**Worked example: transverse speed of sound and density of crystals that contain hafnium**

We start from 10 crystals that contain hafnium. For each of them the table gives the transverse speed of sound and density, calculated at the PBEsol level with ABINIT.

```
crystal         structure  transverse speed of sound (km/s)  density (g/cm³)
HfPtGe       half-Heusler                               2.3           13.020
Hf2TiC3             P-3m1                               4.2           10.620
HfGeO4              I-4m2                               2.9            7.139
HfOs            CsCl type                               2.6           18.272
HfN             rock salt                               3.5           14.057
SrHfO3   cubic perovskite                               3.7            7.607
HfC             rock salt                               3.9           12.917
HfNiGe       half-Heusler                               2.9           10.590
HfTa2C3            I4/mmm                               4.0           14.094
Hf2TaC3             P-3m1                               4.0           13.507
```

The transverse speed of sound is highest for Hf2TiC3, at 4.2 km/s, and lowest for HfPtGe, at 2.3 km/s. We looked for a link between the transverse speed of sound and the density in this table and found none that is clear. The 4 crystals that contain carbon have a mean transverse speed of sound of 4.0 km/s, the others one of 3.0 km/s.